Table of elastic constant C44, volume per atom and elastic constant C13, crystals that contain bromine

Calculated elastic constant C44, volume per atom and elastic constant C13 for 8 crystals that contain bromine follow. Method: PET-OMat-S, program: UPET.

\begin{tabular}{lrrr}
\hline
crystal & C44 (GPa) & volume per atom (Å³) & C13 (GPa) \\
\hline
BaNa2BrN (P4/mmm) & 17.94 & 25.89 & 12 \\
CrCuAsBr (R3m) & 16.58 & 20.67 & 41 \\
Ca2PBr (R-3m) & 16.29 & 27.54 & 17 \\
Sr10As5Br4Cl (R-3m) & 12.25 & 33.56 & 15 \\
Cs2CdPbBr5Cl (P4/mmm) & 6.24 & 38.53 & 10 \\
In3BrCl2 (P-6m2) & 5.51 & 34.84 & 16 \\
CsSnBrCl2 (P4/mmm) & 4.62 & 37.55 & 7 \\
CsLiBr2 (P4/nmm) & 4.04 & 34.69 & 4 \\
\hline
\end{tabular}

A higher elastic constant C44 generally goes with a smaller volume per atom, though not in every case. Cs2CdPbBr5Cl and CsLiBr2 go against this tendency. Cs2CdPbBr5Cl has the higher elastic constant C44 (6.24 GPa against 4.04 GPa), yet its volume per atom is larger: 38.53 Å³ against 34.69 Å³.

At the top of the volume per atom range is Cs2CdPbBr5Cl with 38.53 Å³. At the bottom is CrCuAsBr with 20.67 Å³. For the 4 crystals that contain chlorine, the mean volume per atom comes to 36.12 Å³. The other crystals give 27.20 Å³.